# Table of mean nearest-neighbour distance and density for crystals of space group P4_2/mmc

LDA calculations in VASP 6.6.1 supply the mean nearest-neighbour distance and density for the 11 crystals of space group P4_2/mmc of this table. The column of mean atomic mass is taken from the formula of each crystal.

```
crystal,mean nearest-neighbour distance (Å),mean atomic mass (u),density (g/cm³)
MoH,1.81,48,8.804
TiH,1.83,24,4.307
CuO,1.91,40,6.387
TaO2F,1.94,58,6.521
CsKWF6,2.17,52,5.292
NiSe,2.28,69,6.465
PdS,2.29,69,6.394
PtS,2.30,114,10.448
PdSe,2.41,93,7.379
PtSe,2.41,137,10.858
SnS,2.65,75,5.024
```

The largest mean nearest-neighbour distance is found for SnS and the smallest for MoH, with 2.65 Å and 1.81 Å. As a rule, the mean nearest-neighbour distance is larger where the mean atomic mass is higher, with some exceptions. PtS runs against this: its mean atomic mass is higher than that of SnS (114 u against 75 u), yet its mean nearest-neighbour distance is smaller (2.30 Å against 2.65 Å).